The table below lists the work function, maximum atomic spin moment and density of states near the Fermi level of 10 films with (110) faces, calculated with PBEsol in SIESTA 5.4.2. The structures themselves were relaxed with PBE, not with the method used for the values.

```json
[
  {"crystal": "MnFeNi2(110)", "crystal structure": "P4/mmm", "film": "5.6 Å", "work function (eV)": 4.15, "max. spin moment of an atom (μB)": 4.0, "DOS within 0.2 eV of the Fermi level (states/eV per atom)": 0.8},
  {"crystal": "Ni(110)", "crystal structure": "fcc", "film": "11.2 Å", "work function (eV)": 4.18, "max. spin moment of an atom (μB)": 0.8, "DOS within 0.2 eV of the Fermi level (states/eV per atom)": 1.9},
  {"crystal": "Ta2CoMo(110)", "crystal structure": "Heusler", "film": "8.9 Å", "work function (eV)": 4.29, "max. spin moment of an atom (μB)": 0.9, "DOS within 0.2 eV of the Fermi level (states/eV per atom)": 0.9},
  {"crystal": "Fe2CoNiB2(110)", "crystal structure": "Fmm2", "film": "7.2 Å", "work function (eV)": 4.32, "max. spin moment of an atom (μB)": 2.9, "DOS within 0.2 eV of the Fermi level (states/eV per atom)": 0.8},
  {"crystal": "MnInNi2(110)", "crystal structure": "Heusler", "film": "6.4 Å", "work function (eV)": 4.41, "max. spin moment of an atom (μB)": 4.0, "DOS within 0.2 eV of the Fermi level (states/eV per atom)": 0.7},
  {"crystal": "CoNi3B2(110)", "crystal structure": "Fmm2", "film": "3.6 Å", "work function (eV)": 4.46, "max. spin moment of an atom (μB)": 1.2, "DOS within 0.2 eV of the Fermi level (states/eV per atom)": 1.0},
  {"crystal": "MnGa(110)", "crystal structure": "P4/mmm", "film": "11.5 Å", "work function (eV)": 4.47, "max. spin moment of an atom (μB)": 3.5, "DOS within 0.2 eV of the Fermi level (states/eV per atom)": 0.6},
  {"crystal": "CoNiCu(110)", "crystal structure": "I4mm", "film": "7.1 Å", "work function (eV)": 4.57, "max. spin moment of an atom (μB)": 1.9, "DOS within 0.2 eV of the Fermi level (states/eV per atom)": 1.1},
  {"crystal": "VAu4(110)", "crystal structure": "I4/m", "film": "4.6 Å", "work function (eV)": 5.01, "max. spin moment of an atom (μB)": 2.4, "DOS within 0.2 eV of the Fermi level (states/eV per atom)": 0.9},
  {"crystal": "Co2PdPt(110)", "crystal structure": "Pmmm", "film": "8.7 Å", "work function (eV)": 5.03, "max. spin moment of an atom (μB)": 2.0, "DOS within 0.2 eV of the Fermi level (states/eV per atom)": 1.3}
]
```

The 3 crystals that contain manganese have a mean maximum atomic spin moment of 3.8 μB, the others one of 1.7 μB. There is a clear tendency in the table. Crystals whose maximum atomic spin moment is larger usually have a density of states near the Fermi level that is lower. Not every pair follows this. For Co2PdPt(110) and Ta2CoMo(110) the maximum atomic spin moment is 2.0 μB and 0.9 μB, and the density of states near the Fermi level is 1.3 states/eV per atom and 0.9 states/eV per atom, so Co2PdPt(110) has the larger maximum atomic spin moment but the higher density of states near the Fermi level.